For this report I calculated the formation energies of 11 crystals of space group Cm, using PBE+D3(BJ) in VASP, and the results are gathered in the table below. Unlike the other columns, the mean atomic mass comes straight from the formula rather than from the calculations.

```
crystal,mean atomic mass (u),formation energy (eV/atom)
GePbAs2,107.42,0.136
Ge5Se7S3,67.48,-0.200
GaIn3Te4,115.57,-0.265
PtTeS,118.25,-0.357
SnSeICl,90.01,-0.433
GaIn3Se4,91.26,-0.483
ReMo3Te3S5,84.76,-0.567
GaIn3S4,67.80,-0.604
HfTaTe2Se2,128.76,-0.760
W3MoTeS7,83.29,-0.837
ZrHfSnSe6,95.81,-0.979
```

Knowing the formation energy of a crystal in this table does not say much about its mean atomic mass. Looking at the formation energy, the two ends of the range are GePbAs2 at 0.136 eV/atom and ZrHfSnSe6 at −0.979 eV/atom.

It should be remembered that these calculations cannot tell us whether every one of these crystals can be made. Some are known only on paper.